This table holds calculated defect formation energy, maximum shift of a host atom and density of states near the Fermi level for 9 point defects in crystals that contain arsenic. The method is PBEsol, and the program is VASP.

```
crystal  crystal structure                                             defect  defect formation energy (eV)  max. shift of a host atom (Å)  DOS within 0.4 eV of the Fermi level (states/eV per atom)
Ni2AsP               P-6m2                  Ni interstitial, cell of 37 atoms                           0.5                          0.351                                                       0.50
MgSiAs2               R-3m                  Li interstitial, cell of 53 atoms                          -0.1                          0.312                                                       0.37
B5As2N3                R3m   B-on-As antisite (site 2 of 2), cell of 40 atoms                          -2.7                          0.251                                                       0.06
ZnSnAs2                R3m                As-on-Zn antisite, cell of 28 atoms                           1.9                          0.221                                                       0.22
GaInAsN               P3m1                  Cu interstitial, cell of 37 atoms                           1.5                          0.152                                                       0.10
NaFeAs              P4/nmm                       Fe vacancy, cell of 23 atoms                           0.8                          0.130                                                       0.61
MoAsP                   Cm  Mo-on-As antisite (6-fold site), cell of 36 atoms                           2.0                          0.090                                                       0.43
CdPd5As             P4/mmm        Pd vacancy (12-fold site), cell of 27 atoms                           1.3                          0.056                                                       0.37
Nb2AsC            P6_3/mmc                       As vacancy, cell of 31 atoms                           2.5                          0.037                                                       0.39
```

Crystals with a higher defect formation energy mostly have a smaller maximum shift of a host atom. The B-on-As antisite in B5As2N3 and the Ni interstitial in Ni2AsP are one counterexample. The defect formation energy of the Ni interstitial in Ni2AsP (0.5 eV) is higher than that of the B-on-As antisite in B5As2N3 (-2.7 eV), but the maximum shift of a host atom of the Ni interstitial in Ni2AsP (0.351 Å) is larger than that of the B-on-As antisite in B5As2N3 (0.251 Å). The defect formation energy ranges from -2.7 eV for the B-on-As antisite in B5As2N3 up to 2.5 eV for the As vacancy in Nb2AsC. The defects are neutral, and their energies are for atoms exchanged with the pure elements.